### Calculated distance to the site's neighbours, change in volume per atom and substitution energy of point defects in crystals that contain silicon

This table covers 9 point defects in crystals that contain silicon. The columns give distance to the site's neighbours, change in volume per atom and substitution energy, calculated with PBEsol in VASP.

```json
[
  {"crystal": "Si3Ge3N8", "crystal structure": "Cc", "defect": "Ga-doped, cell of 28 atoms", "mean distance to neighbours (Å)": 1.8906, "change in volume (%)": 0.839, "substitution energy (eV)": 0.96},
  {"crystal": "ScTaSi2O8", "crystal structure": "I-4m2", "defect": "In-doped, cell of 36 atoms", "mean distance to neighbours (Å)": 1.9469, "change in volume (%)": 5.132, "substitution energy (eV)": 8.33},
  {"crystal": "GeSiC2", "crystal structure": "P-4m2", "defect": "B-doped, cell of 32 atoms", "mean distance to neighbours (Å)": 1.9662, "change in volume (%)": 1.431, "substitution energy (eV)": 1.85},
  {"crystal": "Co2NiSi6", "crystal structure": "P-3m1", "defect": "Ge-doped, cell of 36 atoms", "mean distance to neighbours (Å)": 2.3476, "change in volume (%)": 0.592, "substitution energy (eV)": 0.75},
  {"crystal": "Si3Sn", "crystal structure": "P-3m1", "defect": "P-doped, cell of 32 atoms", "mean distance to neighbours (Å)": 2.3939, "change in volume (%)": -0.270, "substitution energy (eV)": 0.19},
  {"crystal": "SiGeSn", "crystal structure": "P-3m1", "defect": "Ga-doped, cell of 24 atoms", "mean distance to neighbours (Å)": 2.4760, "change in volume (%)": 0.275, "substitution energy (eV)": -0.19},
  {"crystal": "Sc2AlSi2", "crystal structure": "P4/mbm", "defect": "Cd-doped, cell of 30 atoms", "mean distance to neighbours (Å)": 2.6652, "change in volume (%)": 0.985, "substitution energy (eV)": 0.41},
  {"crystal": "WMoSi3Ge", "crystal structure": "P4mm", "defect": "Sn-doped, cell of 24 atoms", "mean distance to neighbours (Å)": 2.7388, "change in volume (%)": 2.808, "substitution energy (eV)": 1.85},
  {"crystal": "MgCuSi", "crystal structure": "P-62m", "defect": "Sn-doped, cell of 27 atoms", "mean distance to neighbours (Å)": 2.7465, "change in volume (%)": 2.745, "substitution energy (eV)": 0.17}
]
```

In-doped ScTaSi2O8 has the highest substitution energy in the table, 8.33 eV. The lowest substitution energy belongs to Ga-doped SiGeSn, with -0.19 eV. Crystals with a larger change in volume per atom mostly have a higher substitution energy as well. Compare Sn-doped MgCuSi and Ga-doped Si3Ge3N8. For Sn-doped MgCuSi, the change in volume per atom is 2.745 %, for Ga-doped Si3Ge3N8 it is 0.839 %. So the change in volume per atom of Sn-doped MgCuSi is larger. But the substitution energy of Sn-doped MgCuSi, 0.17 eV, is lower than that of Ga-doped Si3Ge3N8, 0.96 eV.

We consider neutral defects only. The reference for exchanged atoms is the pure elements.